For 9 crystals of four elements, minimum direct gaps were computed with GPAW at the HSE06@PBE level and are collected below. All structures had previously been relaxed at the PBEsol level. The mean atomic mass is not a calculated result but follows from the formula.

| crystal | structure | minimum direct gap (eV) | mean atomic mass (u) |
|---|---|---|---|
| ZnCd3Se2S2 | Cmm2 | 1.817 | 78.1 |
| Cs2SiI3Cl3 | R3m | 1.929 | 86.8 |
| Rb4PdPtC4 | C2/m | 2.212 | 69.1 |
| In2GeSnO6 | R3 | 2.555 | 51.7 |
| LiGa2AgS4 | I-42m | 2.597 | 47.8 |
| Nb2Sn2Pb4O13 | Imm2 | 3.116 | 69.5 |
| MgZnIn4O8 | F-43m | 3.195 | 48.4 |
| NaICl2O2 | Cmcm | 4.109 | 42.1 |
| LaAl2Ga5O12 | R3 | 4.402 | 36.7 |

The largest minimum direct gap in the table belongs to LaAl2Ga5O12 (4.402 eV), the smallest to ZnCd3Se2S2 (1.817 eV). Crystals with a larger minimum direct gap tend to have a lower mean atomic mass.

For Nb2Sn2Pb4O13 and In2GeSnO6, the trend is reversed: 3.116 eV against 2.555 eV in minimum direct gap, but 69.5 u against 51.7 u in mean atomic mass, so the mean atomic mass of Nb2Sn2Pb4O13 is higher. The 5 crystals that contain oxygen have a mean minimum direct gap of 3.475 eV, the others 2.139 eV.